The band gap on the k-point mesh, maximum atomic spin moment and formation energy given here for 11 crystals that contain oxygen come from PBE+U calculations in VASP. Gaps under 0.1 eV are given as zero.

\begin{tabular}{lrrr}
\hline
crystal & gap on the k-point mesh (eV) & max. spin moment of an atom (μB) & formation energy (eV/atom) \\
\hline
Cs3LaV2O8 (P2\_1/m) & 3.70 & 0.00 & -2.717 \\
MnZnSnO4 (Pnma) & 0.30 & 4.62 & -1.827 \\
LiVGeO4 (Cmcm) & 2.35 & 1.89 & -2.366 \\
Ba5V3Cr2O14 (P1) & 1.49 & 1.99 & -2.756 \\
Sr2Cr2SiO7 (P2\_1) & 2.53 & 2.89 & -2.871 \\
NbMn2FeO6 (R3) & 1.84 & 4.59 & -2.304 \\
Na2V3O8 (P4bm) & 1.99 & 1.02 & -2.357 \\
Ba3MnPtO6 (R-3c) & 2.10 & 4.59 & -2.416 \\
K2Cr4O9 (P4\_2/m) & 0.95 & 2.13 & -1.931 \\
BaFeBO4 (Cccm) & 3.23 & 4.18 & -2.651 \\
Ba5CoPb3O12 (Cm) & 0.48 & 2.53 & -2.208 \\
\hline
\end{tabular}

MnZnSnO4 has the highest formation energy in the table (−1.827 eV/atom), Sr2Cr2SiO7 the lowest formation energy (−2.871 eV/atom). Band gap on the k-point mesh and formation energy tend to run opposite ways: a larger band gap on the k-point mesh mostly means a lower formation energy. The tendency fails for LiVGeO4 compared with Ba5V3Cr2O14: band gap on the k-point mesh 2.35 eV against 1.49 eV, yet formation energy −2.366 eV/atom against −2.756 eV/atom, so its formation energy is higher despite its larger band gap on the k-point mesh. The 3 crystals that contain manganese have a mean formation energy of −2.182 eV/atom, the others one of −2.482 eV/atom.